The table below lists the volume per atom and lattice parameter c of 9 crystals of space group Pnnm. All values were calculated with HSE06 in the unnamed plane-wave code.

```
crystal,volume per atom (Å³),c (Å)
Ti2CN,9.7,2.96
Mo2C,12.1,3.00
W2C,12.3,3.01
Zr2CN,12.4,3.22
Pt2B,12.9,3.24
Nb2C,13.8,3.06
Bi2SO2,17.9,3.83
PtSn2,23.2,3.52
InSe,28.1,4.13
```

As a general tendency, the lattice parameter c is larger where the volume per atom is larger. Nb2C and Zr2CN go against this. With 13.8 Å³, Nb2C has the larger volume per atom (for Zr2CN it is 12.4 Å³), but the lattice parameter c of Nb2C, 3.06 Å, is smaller than that of Zr2CN, 3.22 Å.